Crystals that contain thorium: mean nearest-neighbour distance, density and formation energy

The mean nearest-neighbour distance, density and formation energy of 11 crystals that contain thorium were calculated with the unnamed plane-wave code at the LDA level and are collected in the table.

```
crystal       structure  mean nearest-neighbour distance (Å)  density (g/cm³)  formation energy (eV/atom)
ThNi2            P6/mmm                               2.5322            11.30                     −0.4103
ThHfSi2O8         I-4m2                               1.7278             7.00                     −3.5636
Th2FeN3            Immm                               2.0913            11.57                     −1.6333
ThCd2            P6/mmm                               3.0130            10.71                     −0.2162
Th2CoN3            Immm                               2.0922            11.64                     −1.5911
ThPt3        Cu3Au type                               2.9371            18.94                     −1.0673
ThAu2            P6/mmm                               2.8782            16.15                     −0.7523
ThSiO4         I4_1/amd                               1.7501             6.87                     −3.7037
ThPdSn     half-Heusler                               2.8857            10.26                     −0.8965
ThCu2            P6/mmm                               2.6510            11.03                     −0.1709
Th2ZnN3            Immm                               2.1950            11.09                     −1.4690
```

On the whole, the mean nearest-neighbour distance is larger where the formation energy is higher. One exception is ThNi2, whose formation energy of −0.4103 eV/atom is higher than the −1.0673 eV/atom of ThPt3, whilst its mean nearest-neighbour distance, 2.5322 Å, is smaller than 2.9371 Å.

LDA typically underestimates volumes slightly, and the densities are correspondingly a little too high.